**Calculated formation energy and volume per atom of crystals that contain lanthanum**

The table lists the formation energy and volume per atom of 11 crystals that contain lanthanum, calculated with PBE in the unnamed code. The mean atomic mass is not a calculated result. It follows from the formula.

| crystal | mean atomic mass (u) | formation energy (eV/atom) | volume per atom (Å³) |
|---|---|---|---|
| LaF3 (P6_3/mmc) | 49.0 | -4.120 | 14.09 |
| La2BiClF2 (P4mm) | 93.4 | -2.594 | 23.23 |
| LaGd3O6 (P3m1) | 70.7 | -3.396 | 15.00 |
| K2LaScNb4O12 (I4/mmm) | 41.3 | -2.588 | 13.09 |
| LaYTa2S8 (Cm) | 70.5 | -1.305 | 23.91 |
| La2ScAl3O9 (P-3m1) | 36.5 | -3.107 | 10.64 |
| La5Sn3 (P6_3/mcm) | 131.3 | -0.695 | 34.53 |
| LaPd3I2N2 (Cc) | 92.5 | -0.211 | 24.31 |
| CaLaAgTeO6 (F-43m) | 51.0 | -1.659 | 14.42 |
| La2CdNiSb4 (P-4m2) | 117.0 | -0.684 | 26.25 |
| LaY (P3m1) | 113.9 | 0.009 | 34.74 |

Across the table the formation energy ranges from -4.120 eV/atom for LaF3 to 0.009 eV/atom for LaY. Crystals with a larger volume per atom mostly have a higher formation energy as well. Compare LaGd3O6 and K2LaScNb4O12: the volume per atom of LaGd3O6 is larger (15.00 Å³ against 13.09 Å³), while its formation energy of -3.396 eV/atom is lower than the -2.588 eV/atom of K2LaScNb4O12. LaF3 and La2ScAl3O9 also go against the trend: LaF3 has the larger volume per atom (14.09 Å³ against 10.64 Å³), yet its formation energy is lower than that of La2ScAl3O9 (-4.120 eV/atom against -3.107 eV/atom). Crystals that contain oxygen (4 of them) average -2.688 eV/atom in formation energy, compared with -1.371 eV/atom for the remaining entries.